# Results for films that contain sodium: mean nearest-neighbour distance and band gap

Below are the mean nearest-neighbour distance and band gap of 15 films that contain sodium. All values come from calculations with PBE in VASP.

| crystal | crystal structure | film | mean nearest-neighbour distance (Å) | band gap (eV) |
|---|---|---|---|---|
| BaNa9(11-20) | P-6m2 | 3.9 Å | 3.485 | 0.00 |
| NaHg2(10-10) | – | 14 Å, Hg at the surface | 3.152 | 0.00 |
| Na3Sb(110) | Fm-3m | 8.0 Å | 3.127 | 0.00 |
| Na2Te(110) | antifluorite | 7.8 Å | 3.100 | 1.85 |
| Na3Al2Hg4(10-10) | – | 14 Å, Al at the surface | 2.981 | 0.00 |
| Na2ZnHgSb2(100) | – | 9 Å, Hg at the surface | 2.941 | 0.00 |
| NaBiSe2(001) | Fd-3m | 15.1 Å | 2.903 | 1.38 |
| NaMgAs(001) | P4/nmm | 21.6 Å | 2.832 | 0.98 |
| NaSn2As2(11-20) | R-3m | 6.1 Å | 2.738 | 0.00 |
| NaAg4Br5(100) | C2/m | 6.0 Å | 2.653 | 1.23 |
| NaCl(110) | rock salt | 4.0 Å | 2.653 | 4.49 |
| NaLuO2(001) | I4_1/amd | 10.1 Å | 2.206 | 2.87 |
| NaInF4(11-20) | R-3m | 3.9 Å | 2.114 | 4.78 |
| Na2LiF3(10-10) | P-3m1 | 5.5 Å | 2.022 | 5.71 |
| NaLiCl2O8(010) | Amm2 | 3.4 Å | 1.594 | 5.25 |

As a tendency, a larger band gap goes with a smaller mean nearest-neighbour distance. A few crystals may depart from it. An exception can be seen in Na2Te(110) and NaSn2As2(11-20). With a band gap of 1.85 eV against 0.00 eV, Na2Te(110) has the larger band gap, and still its mean nearest-neighbour distance is larger: 3.100 Å against 2.738 Å for NaSn2As2(11-20). The mean nearest-neighbour distance ranges from 1.594 Å for NaLiCl2O8(010) to 3.485 Å for BaNa9(11-20).